This screening covered 11 point defects in crystals that contain tantalum. Their density of states near the Fermi level and outward shift of the neighbours were computed with r2SCAN in the unnamed code and are collected in the table.

\begin{tabular}{lrrrr}
\hline
crystal & crystal structure & defect & DOS within 0.4 eV of the Fermi level (states/eV per atom) & mean outward shift of neighbours (Å) \\
\hline
Ta2NbN3 & P3 & Nb vacancy (6-fold site), cell of 35 atoms & 0.191 & 0.06 \\
ZrTaC2 & R-3m & Zr vacancy, cell of 27 atoms & 0.196 & 0.06 \\
TiTaC2 & R-3m & Ti vacancy, cell of 27 atoms & 0.210 & 0.07 \\
Ta2VN3 & P3 & V vacancy (3-fold site), cell of 35 atoms & 0.240 & 0.06 \\
TaSi3C4 & Cm & C vacancy (site 3 of 4), cell of 23 atoms & 0.260 & 0.17 \\
HfTa2Si6 & C222 & Ta vacancy, cell of 35 atoms & 0.267 & -0.06 \\
BaSrTa2O6 & P4/mmm & O vacancy (site 2 of 3), cell of 29 atoms & 0.293 & -0.11 \\
HfTa2Nb2C5 & Cm & C vacancy (site 1 of 5), cell of 29 atoms & 0.316 & 0.09 \\
TaWSe4 & – & Se vacancy (next to 1 Ta and 2 W), sheet, cell of 35 atoms & 0.382 & -0.16 \\
ZrHfTaSe6 & – & Se vacancy (next to 1 Hf and 2 Zr), sheet, cell of 26 atoms & 0.387 & 0.39 \\
TaW2Mo2N5 & P-6m2 & N vacancy (next to 6 W), cell of 39 atoms & 0.420 & -0.04 \\
\hline
\end{tabular}

At the two ends of the outward shift of the neighbours range stand the Se vacancy in ZrHfTaSe6, at the top with 0.39 Å, and the Se vacancy in TaWSe4, at the bottom with -0.16 Å. We see no consistent pattern linking outward shift of the neighbours to density of states near the Fermi level among these crystals.